**Table of crystals of space group P2_1 that contain sulfur with density and lattice parameter a**

We calculate density and lattice parameter a for 8 crystals of space group P2_1 that contain sulfur with PET-MAD-S 1.6, running UPET 0.3.1, and list the results below. Mean atomic mass needs no calculation. The formula fixes it.

| crystal | mean atomic mass (u) | density (g/cm³) | a (Å) |
|---|---|---|---|
| NaAgGeS3 | 49.9 | 3.5 | 7.148 |
| KAgGeS3 | 52.6 | 3.4 | 7.074 |
| LiAgGeS3 | 47.3 | 3.7 | 6.796 |
| Ru2Sb2TeS | 100.9 | 8.2 | 6.447 |
| Zr2Se3S | 75.2 | 5.4 | 6.434 |
| Ir2SbAsS2 | 107.5 | 10.1 | 5.957 |
| Ru2PS2Br | 62.9 | 6.4 | 5.801 |
| Co2SbAsS2 | 63.1 | 6.7 | 5.712 |

The lattice parameter a spans from 5.712 Å for Co2SbAsS2 to 7.148 Å for NaAgGeS3. The density and the lattice parameter a tend to move in opposite directions: a higher density usually comes with a smaller lattice parameter a. Ru2Sb2TeS and Ru2PS2Br do not fit the tendency. With the higher density (8.2 g/cm³ against 6.4 g/cm³), Ru2Sb2TeS still has the larger lattice parameter a (6.447 Å against 5.801 Å). These results do not settle whether all the crystals can be made. A few of them exist only on paper.